### Crystals with the half-Heusler structure: calculated effective hole mass and lattice parameter a

Here we compare 11 crystals with the half-Heusler structure in terms of their effective hole mass and lattice parameter a. The values were computed with PBE, using VASP.

| crystal | hole mass (mₑ) | a (Å) |
|---|---|---|
| ZrCoAs | 1.232 | 5.8392 |
| TiNiSi | 1.117 | 5.5748 |
| NaLiS | 0.908 | 6.2074 |
| NaLiSe | 0.710 | 6.4928 |
| HfNiSi | 0.674 | 5.7831 |
| TiRuTe | 0.598 | 6.1339 |
| HfNiSn | 0.551 | 6.1185 |
| HfPdSn | 0.506 | 6.3572 |
| HfPtSn | 0.398 | 6.3771 |
| RbAgSe | 0.276 | 7.2909 |
| ScPtSb | 0.196 | 6.3913 |

Crystals with a larger lattice parameter a mostly show a smaller effective hole mass, even if a few do not follow this pattern. One exception is NaLiSe: its lattice parameter a of 6.4928 Å is larger than that of HfNiSn (6.1185 Å), but its effective hole mass, 0.710 mₑ, is larger than the 0.551 mₑ of HfNiSn. The effective hole mass is largest for ZrCoAs (1.232 mₑ) and smallest for ScPtSb (0.196 mₑ). With a lattice parameter a of 5.8392 Å for ZrCoAs and 5.7831 Å for HfNiSi, the two crystals are close in this respect, but their effective hole mass values of 1.232 mₑ and 0.674 mₑ are clearly apart.